We report here the maximum zone-centre phonon frequency without LO shift, band gap and lattice parameter a of 11 crystals of space group R32, each calculated with LDA in SIESTA.

| crystal | max. phonon at Γ, no LO shift (cm⁻¹) | band gap (eV) | a (Å) |
|---|---|---|---|
| Zr3Te2S | 264.5 | 0.000 | 6.28 |
| SnSb5 | 104.3 | 0.000 | 5.86 |
| Ni3Se2 | 293.4 | 0.000 | 5.94 |
| In5Sn | 118.6 | 0.000 | 5.70 |
| Au5Sn | 164.1 | 0.000 | 5.06 |
| YTlO3 | 561.1 | 1.095 | 5.71 |
| ZnSnO3 | 648.0 | 1.107 | 5.25 |
| AlGaS3 | 412.8 | 1.244 | 6.06 |
| YInO3 | 592.8 | 2.583 | 5.59 |
| YAlO3 | 719.5 | 4.114 | 5.32 |
| AlGaO3 | 723.3 | 4.178 | 4.87 |

There is a clear tendency for the band gap to be larger in crystals whose maximum zone-centre phonon frequency without LO shift is higher. Exceptions do occur. YTlO3 has a higher maximum zone-centre phonon frequency without LO shift than AlGaS3 (561.1 cm⁻¹ against 412.8 cm⁻¹), yet its band gap is smaller (1.095 eV against 1.244 eV). A mean band gap of 3.179 eV is found for the 3 crystals that contain aluminium, and one of 0.598 eV for all others.